## Computed transverse speed of sound, volume per atom and longitudinal speed of sound of selected crystals that contain gallium

Calculations were carried out with the unnamed plane-wave code at the PBEsol level for 15 crystals that contain gallium. The transverse speed of sound, volume per atom and longitudinal speed of sound obtained are listed below.

```
crystal                transverse speed of sound (km/s)  volume per atom (Å³)  longitudinal speed of sound (km/s)
Y2Sc4AlGaN8 (Cmmm)                                  5.1                 11.55                                 8.5
AlGa3O6 (R3)                                        4.3                  9.41                                 7.9
Al3GaIn2N6 (P1)                                     4.2                 12.05                                 7.5
YAl2GaN4 (Pm)                                       3.8                 12.38                                 7.4
LaAl2GaO6 (R3)                                      4.0                 10.38                                 7.3
ScGa2N3 (Imm2)                                      3.5                 12.29                                 7.0
AlGaInP3 (Cm)                                       3.3                 21.88                                 5.9
Ga3CuP2Se2 (P-4m2)                                  2.8                 20.77                                 5.2
Ga4As3P (Amm2)                                      3.0                 21.99                                 5.1
Sc2GaAg (P4/mmm)                                    2.6                 18.89                                 4.9
Ga3InAs2N2 (P3m1)                                   2.5                 17.59                                 4.8
HfZn3Ga3 (R-3m)                                     2.5                 17.43                                 4.4
ZnGaAu (half-Heusler)                               1.0                 18.17                                 3.3
CaGaInTe4 (I-4)                                     1.4                 32.03                                 2.6
Ga2Tl2Te3Se (Fmm2)                                  1.5                 28.56                                 2.6
```

A larger volume per atom is, in most cases, accompanied by a lower longitudinal speed of sound. AlGaInP3 goes against this: its volume per atom is larger than that of HfZn3Ga3 (21.88 Å³ against 17.43 Å³), yet its longitudinal speed of sound is higher (5.9 km/s against 4.4 km/s). The volume per atom ranges from 9.41 Å³ for AlGa3O6 to 32.03 Å³ for CaGaInTe4. A mean volume per atom of 12.94 Å³ is obtained for the 6 crystals that contain aluminium, compared with 20.86 Å³ for the rest.

It should be kept in mind that the synthesis of all these crystals is not demonstrated by such calculations, and some are known only on paper.